## Density and lattice parameter a of crystals of space group Fm-3m that contain calcium

Below, density and lattice parameter a for 8 crystals of space group Fm-3m that contain calcium. All of it was calculated in VASP 6.6.1 at the PBEsol level.

\begin{tabular}{lrr}
\hline
crystal & density (g/cm³) & a (Å) \\
\hline
Sr3Ca & 2.6 & 9.1759 \\
CaPtCl6 & 3.0 & 9.9955 \\
CaSiI6 & 3.6 & 11.4768 \\
Ca3Y & 2.4 & 8.3859 \\
CaGeH6 & 1.7 & 7.7004 \\
Ca3Mg & 1.7 & 8.2359 \\
CaPbCl6 & 2.7 & 10.4662 \\
CaSiH6 & 1.2 & 7.5038 \\
\hline
\end{tabular}

A higher density usually comes with a larger lattice parameter a here, with some exceptions. Compare CaPtCl6 and CaPbCl6. The density of CaPtCl6 is higher (3.0 g/cm³ against 2.7 g/cm³), but its lattice parameter a is smaller (9.9955 Å against 10.4662 Å). The largest lattice parameter a belongs to CaSiI6, at 11.4768 Å, and the smallest lattice parameter a to CaSiH6, at 7.5038 Å.